# Formation energy and mean nearest-neighbour distance of crystals of two elements, calculated values

Using VASP at the optB88-vdW level, I obtained the formation energy and mean nearest-neighbour distance of 16 crystals of two elements, as listed below. Unlike the other columns, the mean atomic mass comes from the formula and not from any calculation.

| crystal | formation energy (eV/atom) | mean atomic mass (u) | mean nearest-neighbour distance (Å) |
|---|---|---|---|
| In5Ag (P4/mmm) | 0.011 | 113.66 | 3.183 |
| YMg3 (Fm-3m) | −0.088 | 40.46 | 3.150 |
| Sb2Se3 (R-3m) | −0.276 | 96.09 | 2.872 |
| SnSe2 (CdI2 type) | −0.352 | 92.22 | 2.758 |
| WMo (CsCl type) | −0.014 | 139.90 | 2.749 |
| CdS (rock salt) | −0.668 | 72.23 | 2.747 |
| ZrSe2 (P4_2/nmc) | −1.142 | 83.06 | 2.696 |
| TiMo (Cmmm) | −0.108 | 71.91 | 2.655 |
| TaZn2 (cubic Laves) | −0.057 | 103.90 | 2.653 |
| HfS2 (CdI2 type) | −1.798 | 80.87 | 2.552 |
| V7Mn (I4/mmm) | −0.092 | 51.44 | 2.539 |
| SiGe3 (P-4m2) | 0.024 | 61.49 | 2.459 |
| Ni2Ge (P-62m) | −0.263 | 63.34 | 2.391 |
| WN (P6_3/mmc) | −0.372 | 98.92 | 2.183 |
| TaN (zinc blende) | −0.849 | 97.48 | 2.062 |
| Se2C (Pbcn) | 0.690 | 56.65 | 1.711 |

Sorting the crystals by mean atomic mass does not bring their mean nearest-neighbour distance into any recognisable order. For Sb2Se3 the mean atomic mass is 96.09 u, for TaN it is 97.48 u, nearly the same value. The mean nearest-neighbour distance, in contrast, is 2.872 Å for Sb2Se3 and 2.062 Å for TaN.